Electron affinity, ionisation energy and minimum direct gap for single layers

Below you will find 9 single layers. Their electron affinity, ionisation energy and minimum direct gap were computed with revPBE in GPAW. All structures used here were first relaxed with PBEsol.

| crystal | electron affinity (eV) | ionisation energy (eV) | minimum direct gap (eV) |
|---|---|---|---|
| HfO2 | 2.980 | 7.9 | 5.2 |
| LiBrO4 | 4.200 | 7.8 | 3.8 |
| BePO3 | 3.081 | 6.3 | 3.8 |
| HfS2 | 5.074 | 6.2 | 2.0 |
| ScBiTeSe2 | 4.910 | 5.8 | 1.2 |
| HfSe2 | 4.852 | 5.3 | 1.4 |
| BiSbTeSe2 | 4.321 | 5.3 | 1.2 |
| BiAsTeSe2 | 4.464 | 5.2 | 1.0 |
| BePTe3 | 4.478 | 4.9 | 0.5 |

HfO2 comes out on top in minimum direct gap, at 5.2 eV, while BePTe3 sits at the bottom with 0.5 eV. Crystals with a larger minimum direct gap tend to have a higher ionisation energy as well, though not in every case. Compare HfSe2 with ScBiTeSe2: HfSe2 has a larger minimum direct gap (1.4 eV versus 1.2 eV), and still its ionisation energy of 5.3 eV is lower than the 5.8 eV of ScBiTeSe2.